This table holds the density and volume per atom for 6 crystals that contain rhodium. None of it is measured: the numbers were computed with BLYP, using VASP. No calculation is needed for the mean atomic mass: it follows from the chemical formula.

```
crystal  structure  mean atomic mass (u)  density (g/cm³)  volume per atom (Å³)
PtRh     rock salt                149.00            13.50                 18.33
CeRh3B2     P6/mmm                 78.41             9.20                 14.16
RhO2      fluorite                 44.97             7.26                 10.28
LaRhGe3       I4mm                 91.94             7.07                 21.60
NbRh        P4/mmm                 97.91             9.81                 16.57
AgRh       WC type                105.39            10.37                 16.88
```

- The highest density belongs to PtRh, with 13.50 g/cm³, and the lowest density to LaRhGe3, with 7.07 g/cm³.
- There is a rough trend in the table: a higher mean atomic mass mostly comes with a higher density.
- An exception to watch for is LaRhGe3. Its mean atomic mass of 91.94 u is above the 78.41 u of CeRh3B2, and still its density (7.07 g/cm³) is lower than that of CeRh3B2 (9.20 g/cm³).
- Although the atoms of LaRhGe3 are heavier, it is the less dense of the two because they take up more room, with a volume per atom of 21.60 Å³ against 14.16 Å³ for CeRh3B2. Density is the mean atomic mass divided by the volume per atom, so this fully accounts for it.